**Crystals of two elements, calculated volume per atom and band gap**

The table lists volume per atom and band gap for 12 crystals of two elements, calculated with r2SCAN+D4 in the unnamed code.

```
crystal  structure  volume per atom (Å³)  band gap (eV)
NaH      rock salt                 13.66            4.4
CaI2          Pnnm                 40.95            3.9
SrO      rock salt                 17.06            3.8
AcI3        P6_3/m                 42.00            3.3
C5F4        P2_1/c                 12.01            3.3
GaS           Pnnm                 22.11            2.3
GaP       wurtzite                 20.01            1.8
GaN      rock salt                  9.28            1.2
ZnO            R3m                 11.70            1.2
Ag2O3         Fdd2                 12.31            0.7
Sb2O3        P-3m1                 13.98            0.6
KN3         I4/mcm                 27.67            0.0
```

No clear relation between band gap and volume per atom shows in this table. The largest band gap belongs to NaH (4.4 eV), the smallest band gap to KN3 (0.0 eV).